**Point defects in crystals that contain antimony and their outward shift of the neighbours and maximum shift of a host atom**

The outward shift of the neighbours and maximum shift of a host atom of 12 point defects in crystals that contain antimony follow. They were calculated with VASP 6.6.1, using PBE.

| crystal | crystal structure | defect | mean outward shift of neighbours (Å) | max. shift of a host atom (Å) |
|---|---|---|---|---|
| Ga2In2SbAs3 | R3m | As vacancy (next to 3 Ga and 1 In), cell of 31 atoms | -0.104 | 0.798 |
| In4Sb3As | P-4m2 | Sb vacancy (site 1 of 2), cell of 31 atoms | -0.052 | 0.720 |
| K4AgAuSb2 | C2/m | Sb-on-Au antisite, cell of 32 atoms | 0.494 | 0.495 |
| Al4GaSbAs4 | R3m | Al vacancy (site 2 of 4), cell of 29 atoms | -0.214 | 0.490 |
| AlSb | wurtzite | Al vacancy, +1% biaxial strain in the (0001) plane, cell of 35 atoms | -0.152 | 0.348 |
| Ga3SbS4 | I4/mmm | S-on-Ga antisite (site 1 of 2), cell of 32 atoms | 0.159 | 0.316 |
| VSbC2 | R3m | V-on-Sb antisite, cell of 28 atoms | 0.022 | 0.239 |
| AlInBiSb | R3m | Al-on-Sb antisite, cell of 28 atoms | -0.123 | 0.171 |
| Al4GaInSb6 | P3m1 | Al-on-Sb antisite (site 4 of 6), cell of 36 atoms | -0.134 | 0.168 |
| Ga4SbAs3 | R3m | As-on-Sb antisite, cell of 32 atoms | -0.115 | 0.130 |
| Ga3SbAs2 | P3m1 | Sb-on-As antisite (site 2 of 4), cell of 36 atoms | 0.129 | 0.130 |
| Al2SbAs | R3m | Al-on-As antisite, cell of 28 atoms | 0.050 | 0.109 |

In this table the maximum shift of a host atom and the outward shift of the neighbours show no clear relation.